# Formation energy, volume per atom and density of crystals of space group C2/m that contain nickel

The table below covers 7 crystals of space group C2/m that contain nickel. The formation energy, volume per atom and density in it were calculated with MACE-MPA-0, using MACE. You get the mean atomic mass straight from the formula, so it isn't a calculated result.

```json
[
  {"crystal": "Ni3Cu2Sn2", "formation energy (eV/atom)": 0.083, "volume per atom (Å³)": 16.2, "density (g/cm³)": 7.896, "mean atomic mass (u)": 77.23},
  {"crystal": "Ni3Ag2Sn2", "formation energy (eV/atom)": 0.036, "volume per atom (Å³)": 17.7, "density (g/cm³)": 8.442, "mean atomic mass (u)": 89.89},
  {"crystal": "Fe4Ni3", "formation energy (eV/atom)": 0.016, "volume per atom (Å³)": 11.6, "density (g/cm³)": 8.176, "mean atomic mass (u)": 57.07},
  {"crystal": "Ni3Au2Sn2", "formation energy (eV/atom)": -0.024, "volume per atom (Å³)": 17.4, "density (g/cm³)": 10.981, "mean atomic mass (u)": 115.35},
  {"crystal": "Fe4NiPtIr2", "formation energy (eV/atom)": -0.077, "volume per atom (Å³)": 13.1, "density (g/cm³)": 13.630, "mean atomic mass (u)": 107.70},
  {"crystal": "Co4NiSi10", "formation energy (eV/atom)": -0.477, "volume per atom (Å³)": 13.0, "density (g/cm³)": 4.888, "mean atomic mass (u)": 38.35},
  {"crystal": "AlNi", "formation energy (eV/atom)": -0.478, "volume per atom (Å³)": 12.2, "density (g/cm³)": 5.816, "mean atomic mass (u)": 42.84}
]
```

If you sort by volume per atom, you'll see that the mean atomic mass mostly goes up along with it, so a larger volume per atom tends to come with a higher mean atomic mass. Not every crystal fits, though. Co4NiSi10 has a volume per atom of 13.0 Å³ against 11.6 Å³ for Fe4Ni3, but its mean atomic mass, at 38.35 u, is lower than the 57.07 u of Fe4Ni3.

Among these crystals, Ni3Ag2Sn2 has the largest volume per atom, 17.7 Å³, while Fe4Ni3 has the smallest, 11.6 Å³. Take the 3 crystals that contain tin. Their mean volume per atom is 17.1 Å³. For the remaining crystals it's 12.5 Å³. Now follow one series down a group of the periodic table: Ni3Cu2Sn2 16.2 Å³, Ni3Ag2Sn2 17.7 Å³, Ni3Au2Sn2 17.4 Å³. Here the volume per atom doesn't move in one direction all the way.